We calculated the density and c/a ratio of 15 crystals of the CdI2 type with PBE+D3(BJ), using the unnamed code. The results are listed below.

| crystal | density (g/cm³) | c/a |
|---|---|---|
| TaS2 | 7.33 | 1.738 |
| TiTe2 | 6.66 | 1.727 |
| SiO2 | 3.47 | 1.713 |
| TiSe2 | 5.55 | 1.687 |
| TiS2 | 3.44 | 1.643 |
| GeI2 | 5.15 | 1.624 |
| HfS2 | 6.20 | 1.600 |
| SnS2 | 4.48 | 1.583 |
| ZrS2 | 3.94 | 1.574 |
| SnSe2 | 5.99 | 1.563 |
| PbI2 | 6.10 | 1.530 |
| PtS2 | 8.31 | 1.299 |
| MnF2 | 3.76 | 1.286 |
| PtSe2 | 9.87 | 1.277 |
| CeO2 | 5.62 | 1.256 |

No clear trend links the density to the c/a ratio across these crystals.